### Computed mean nearest-neighbour distance, effective hole mass and lattice parameter c of crystals of space group P3 that contain oxygen

Each row is one of 11 crystals of space group P3 that contain oxygen, and the columns give the mean nearest-neighbour distance, effective hole mass and lattice parameter c. The numbers are calculated, using PBE as implemented in CP2K.

```
crystal    mean nearest-neighbour distance (Å)  hole mass (mₑ)  c (Å)
SiGe2SnO8                                1.718            2.48   9.44
HfSiGe2O8                                1.716            2.76   9.53
TiSi2SnO8                                1.713            1.52   9.51
SiGe3O8                                  1.699            2.24   9.13
Si2GePbO8                                1.677            2.74   9.39
ZrSi2GeO8                                1.668            2.54   9.37
HfSi2GeO8                                1.664            2.38   9.31
Si3GeO8                                  1.631            1.85   8.79
Si2SnCO8                                 1.553            2.29   8.67
TiSi2CO8                                 1.542            1.90   8.58
Si2GeCO8                                 1.536            1.94   8.45
```

Of all the crystals here, SiGe2SnO8 has the largest mean nearest-neighbour distance, at 1.718 Å, and Si2GeCO8 has the smallest, at 1.536 Å. If you sort by mean nearest-neighbour distance, the lattice parameter c tends to climb along with it. It is a tendency, not a strict rule. SiGe3O8 and ZrSi2GeO8 go against the trend. SiGe3O8 has the larger mean nearest-neighbour distance of the two (1.699 Å versus 1.668 Å), but its lattice parameter c of 9.13 Å is smaller than the 9.37 Å we get for ZrSi2GeO8.